## Calculated density, bulk modulus and shear modulus of crystals of space group P-4m2

The table below lists the density, bulk modulus and shear modulus of 17 crystals of space group P-4m2, calculated with PBEsol in VASP 6.6.1.

\begin{tabular}{lrrr}
\hline
crystal & density (g/cm³) & bulk modulus (GPa) & shear modulus (GPa) \\
\hline
Cu2BrCl & 5.00 & 58 & 11.78 \\
Mg4Te3Se & 3.69 & 39 & 12.26 \\
Mg2TeSe & 3.58 & 42 & 13.07 \\
In3AuP2Te2 & 6.17 & 57 & 20.25 \\
In4Sb3As & 5.66 & 46 & 21.55 \\
AlIn3Sb4 & 5.37 & 45 & 21.90 \\
In4Sb3P & 5.53 & 47 & 22.51 \\
SiGeSn6 & 5.41 & 48 & 25.73 \\
Al4Bi2SbAs & 5.21 & 52 & 27.32 \\
Sr2CdSe2F2 & 5.27 & 55 & 27.83 \\
GaAlAs2 & 4.49 & 71 & 41.11 \\
ZrHfSn2O8 & 6.28 & 174 & 42.42 \\
LuYPt2Sb2 & 10.90 & 113 & 53.88 \\
AlBP2 & 2.64 & 116 & 74.47 \\
ZrNbO4 & 6.43 & 204 & 75.25 \\
Hf2SiGeS2 & 8.76 & 144 & 98.00 \\
Lu2TaNbSi4O16 & 6.40 & 223 & 105.07 \\
\hline
\end{tabular}

In most cases, a crystal with a higher shear modulus than another also has the higher bulk modulus of the two. The tendency does not hold for AlIn3Sb4 and Cu2BrCl: AlIn3Sb4 has the higher shear modulus of the two, 21.90 GPa against 11.78 GPa, but its bulk modulus, 45 GPa, is lower than that of Cu2BrCl, 58 GPa. The bulk modulus of AlBP2 is 116 GPa, that of ZrNbO4 is 204 GPa, even though their shear modulus is nearly identical (74.47 GPa and 75.25 GPa). The 3 crystals that contain silicon have a mean shear modulus of 76.27 GPa, compared with 33.26 GPa for the rest.